All values in the table are calculated. They cover the mean nearest-neighbour distance and Fermi velocity of 8 crystals of two elements and come from PBEsol runs in VASP.

| crystal | structure | mean nearest-neighbour distance (Å) | mean Fermi velocity (×10⁵ m/s) |
|---|---|---|---|
| VAu2 | Immm | 2.7471 | 2.229 |
| NiHg3 | Cu3Au type | 2.9494 | 6.971 |
| CdAu | Pmma | 2.9024 | 11.540 |
| MgCd3 | R-3m | 3.0026 | 10.969 |
| Fe3Co | Immm | 2.4231 | 3.920 |
| SbTe | rock salt | 3.1186 | 13.462 |
| Li2Pb | antifluorite | 2.8433 | 6.657 |
| AlAs | P6_3/mmc | 2.4460 | 4.603 |

The Fermi velocity generally follows the mean nearest-neighbour distance: where one is larger, the other is usually higher. Not every pair fits. VAu2 has a mean nearest-neighbour distance of 2.7471 Å and Fe3Co one of 2.4231 Å, yet the Fermi velocity of VAu2 (2.229 ×10⁵ m/s) is lower than that of Fe3Co (3.920 ×10⁵ m/s).